Table of band gaps for crystals that contain sulfur

I calculated the band gaps of 7 crystals that contain sulfur with rMS-RPBEl in VASP, and the table below lists the results. Before these calculations I relaxed the structures with HSE06. I did not calculate the mean atomic mass. It comes from the chemical formula alone.

```
crystal,band gap (eV),mean atomic mass (u)
AlAgS2 (I-42d),2.37,49.7
Al3GaAg4S8 (C2),2.09,52.4
AlGaAg2S4 (I-4),1.89,55.1
CdZnS2 (I-42d),1.88,60.5
AlGa3Ag4S8 (C2),1.61,57.8
AgGaS2 (I-42d),1.39,60.4
ScInS2 (P6_3/mmc),0.57,56.0
```

Of all entries, AlAgS2 comes out with the largest band gap (2.37 eV), while ScInS2 has the smallest (0.57 eV). As a rule, a larger band gap goes with a lower mean atomic mass in this table.

An exception I find is CdZnS2, whose band gap (1.88 eV) is larger than that of ScInS2 (0.57 eV) while its mean atomic mass (60.5 u) is higher than that of ScInS2 (56.0 u). The 4 crystals that contain aluminium have a mean band gap of 1.99 eV, the others one of 1.28 eV. Whether all of these crystals can be made is not something these calculations show. Some of them have only been proposed on paper.